This table collects our rev-vdW-DF2 results for the work function and mean nearest-neighbour distance of 10 sheets that contain selenium. We run all calculations in CP2K.

| crystal | form | work function (eV) | mean nearest-neighbour distance (Å) |
|---|---|---|---|
| TaBiSe4 | single layer | 5.66 | 2.65 |
| Ta2BiSbSe8 | single layer | 5.68 | 2.65 |
| TaSbSe4 | single layer | 5.64 | 2.63 |
| NbSe2 | turned 180°, Se over Nb | 5.76 | 2.62 |
| ZrMoSe4 | single layer | 5.82 | 2.61 |
| NbMoSe4 | single layer | 5.66 | 2.58 |
| Nb2WMoSe8 | single layer | 5.58 | 2.57 |
| NbWSe4 | single layer | 5.52 | 2.57 |
| Nb2PdSe6 | single layer | 5.32 | 2.55 |
| MoSnSe2S2 | single layer | 5.50 | 2.52 |

As a tendency, the table pairs a larger work function with a larger mean nearest-neighbour distance. ZrMoSe4 and TaBiSe4 go against this tendency. The work function of ZrMoSe4 is larger (5.82 eV against 5.66 eV), yet its mean nearest-neighbour distance is smaller (2.61 Å against 2.65 Å). Nb2PdSe6 gives the smallest work function we find in this table, 5.32 eV, while ZrMoSe4 gives the largest work function, 5.82 eV.